We calculated the basal-plane product of resistivity and mean free path, elastic constant C13 and basal-plane thermal expansion coefficient at 300 K of 8 crystals of space group I4/mmm with PBEsol, using VASP 6.6.1. The results are listed below.

```
crystal,basal-plane product of resistivity and mean free path (×10⁻¹⁶ Ω m²),C13 (GPa),basal-plane thermal expansion coefficient at 300 K (×10⁻⁶/K)
MoGe2,51.7,89.6,7.9
ZrAu2,26.8,129.2,10.8
ScAg2,15.6,74.8,12.8
ScAu2,15.4,102.1,11.5
LaC2,14.0,24.9,13.4
TaSi2,11.8,109.0,7.0
TaMo2,8.3,166.6,4.8
TiMo2,6.0,129.0,7.0
```

The elastic constant C13 and the basal-plane thermal expansion coefficient at 300 K tend to move in opposite directions: a higher elastic constant C13 usually comes with a smaller basal-plane thermal expansion coefficient at 300 K. ZrAu2 and TaSi2 run counter to this tendency. The elastic constant C13 of ZrAu2 (129.2 GPa) exceeds that of TaSi2 (109.0 GPa), whereas the basal-plane thermal expansion coefficient at 300 K of ZrAu2 (10.8 ×10⁻⁶/K) is larger than that of TaSi2 (7.0 ×10⁻⁶/K). The 3 crystals that contain molybdenum have a mean elastic constant C13 of 128.4 GPa, the others a mean of 88.0 GPa. The elastic constant C13 hardly separates ZrAu2 (129.2 GPa) from TiMo2 (129.0 GPa). Their basal-plane thermal expansion coefficients at 300 K, 10.8 ×10⁻⁶/K and 7.0 ×10⁻⁶/K, are clearly apart.